For 17 crystals of four elements, the table gives the band gap on the k-point mesh and maximum atomic spin moment. The calculations used r2SCAN as implemented in VASP. Structural relaxation had been done with PBE+U before these calculations. Zero stands for any gap under 0.1 eV. The mean atomic mass follows directly from the formula and was not calculated.

```
crystal      structure  mean atomic mass (u)  gap on the k-point mesh (eV)  max. spin moment of an atom (μB)
Cs4BaNi3F12       R-3m                 53.65                          3.30                              1.76
Ba3Fe2O5F2      I4/mmm                 53.47                          1.78                              3.90
Cr2Fe2Sb2O9     P2_1/c                 40.21                          1.55                              3.97
LiNbVO4         P4_322                 30.68                          1.29                              2.50
NaVMnF6         P4_2nm                 26.98                          1.07                              4.63
VMnO2F4           P3_1                 26.73                          0.90                              3.70
Sr4Cr6MoO16         C2                 37.57                          0.60                              2.75
Nb2Zn2Fe2O9         Cc                 38.15                          0.53                              3.66
Cs2Rb4Mn2O5       C2/m                 61.35                          0.41                              4.25
La3CoPbO8         Cmcm                 62.37                          0.38                              2.96
Ba5V3Ni2O15      P-3m1                 47.87                          0.00                              1.51
Ba2Tl2CoO6          Cm                 76.21                          0.00                              2.51
Zr2FeAgF11        C2/m                 37.01                          0.00                              3.74
MnFe6Ge2O9      I4/mmm                 37.74                          0.00                              4.23
Mn2Ni2Ir2O9      P-3c1                 50.38                          0.00                              3.96
V2CuAgO4            Cm                 42.16                          0.00                              1.87
Rb3VMn2O8        P-3m1                 38.94                          0.00                              2.56
```

Across the table, the mean atomic mass does not predict the band gap on the k-point mesh in any clear way. For the 5 crystals that contain fluorine, the mean band gap on the k-point mesh is 1.41 eV, against 0.40 eV for the rest.